### Crystals of space group Pa-3: calculated mean nearest-neighbour distance, transverse speed of sound and bulk modulus

The table below lists the mean nearest-neighbour distance, transverse speed of sound and bulk modulus of 8 crystals of space group Pa-3, calculated with PBEsol in VASP 6.6.1.

| crystal | mean nearest-neighbour distance (Å) | transverse speed of sound (km/s) | bulk modulus (GPa) |
|---|---|---|---|
| HfO2 | 2.093 | 3.2 | 258.70 |
| FeS2 | 2.191 | 5.4 | 182.74 |
| PbO2 | 2.196 | 2.4 | 150.59 |
| PtTe2 | 2.713 | 1.7 | 107.06 |
| PdSe2 | 2.492 | 1.8 | 97.03 |
| AlP | 2.330 | 4.4 | 85.66 |
| CuSe2 | 2.418 | 2.2 | 79.28 |
| CdTe2 | 2.838 | 1.5 | 46.15 |

Where bulk modulus is higher, mean nearest-neighbour distance is usually smaller. Against the tendency, PtTe2 shows a higher bulk modulus than AlP (107.06 GPa vs. 85.66 GPa), while its mean nearest-neighbour distance is larger (2.713 Å vs. 2.330 Å). At the top of the bulk modulus range sits HfO2 with 258.70 GPa. At the bottom is CdTe2 with 46.15 GPa.